**Band gaps across a set of crystals that contain iodine**

For 9 crystals that contain iodine I calculated the band gaps with HSE03, using VASP. The results are in the table. The crystal structures had been relaxed with PBEsol before these calculations. The mean atomic mass was not a result of the calculations but followed from the formula.

<table>
<tr><th>crystal</th><th>structure</th><th>mean atomic mass (u)</th><th>band gap (eV)</th></tr>
<tr><td>Na6ICl5</td><td>Cmmm</td><td>37</td><td>5.6</td></tr>
<tr><td>NaIO3</td><td>P2_13</td><td>40</td><td>4.9</td></tr>
<tr><td>GaI3O9</td><td>P6_3</td><td>46</td><td>4.2</td></tr>
<tr><td>K4PbI6</td><td>Pbam</td><td>102</td><td>3.7</td></tr>
<tr><td>Cs2YAgI6</td><td>Fm-3m</td><td>122</td><td>3.5</td></tr>
<tr><td>Tl3IBr2</td><td>P-6m2</td><td>150</td><td>2.2</td></tr>
<tr><td>Cu2AuI3</td><td>P3m1</td><td>117</td><td>1.6</td></tr>
<tr><td>Mg2AsI</td><td>R3m</td><td>63</td><td>1.3</td></tr>
<tr><td>Cs2SnPbI4Br2</td><td>Pmmm</td><td>126</td><td>0.8</td></tr>
</table>

The band gap and the mean atomic mass tended to move in opposite directions: where the band gap was larger, the mean atomic mass was mostly lower. One exception was Cs2YAgI6: its band gap was larger than that of Mg2AsI (3.5 eV against 1.3 eV), yet its mean atomic mass was higher (122 u against 63 u). Na6ICl5 had the largest band gap in the table (5.6 eV), and Cs2SnPbI4Br2 had the smallest band gap (0.8 eV).